We list below the band gap and ionisation energy of 13 films that contain sulfur. None of these numbers is measured: all come from PBE calculations run in GPAW 26.7.0. The crystal structures used here had been relaxed beforehand with PBEsol.

```
crystal,crystal structure,film,band gap (eV),ionisation energy (eV)
Zn2Cd2TeS3(11-20),–,"8 Å, Te at the surface",2.21,5.808
GaInS3(10-10),R32,5.5 Å,1.99,6.386
CdHgTeS(11-20),P3m1,4.4 Å,1.86,5.542
In2S3(0001),R-3c,8.8 Å,1.83,6.785
NaBiS2(11-20),–,"8 Å, Bi at the surface",1.81,4.748
K2HfSb2S6(10-10),P-3,17.6 Å,1.63,4.055
HgS(11-20),wurtzite,4.2 Å,1.51,5.607
ScAgS2(11-20),R3m,5.5 Å,1.51,5.569
ScCuS2(11-20),P3m1,5.6 Å,0.94,4.911
PbSnS2(10-10),R-3m,4.8 Å,0.90,4.755
PdSeS(010),P2_1/c,5.7 Å,0.54,5.161
PtSnS4(110),Imma,7.6 Å,0.52,5.735
ZrTiS4(010),P2_1/m,5.5 Å,0.51,6.118
```

If we sort the crystals by band gap, their ionisation energy follows no clear pattern. The band gap hardly differs between CdHgTeS(11-20) (1.86 eV) and In2S3(0001) (1.83 eV). Their ionisation energies, however, are quite different, 5.542 eV against 6.785 eV.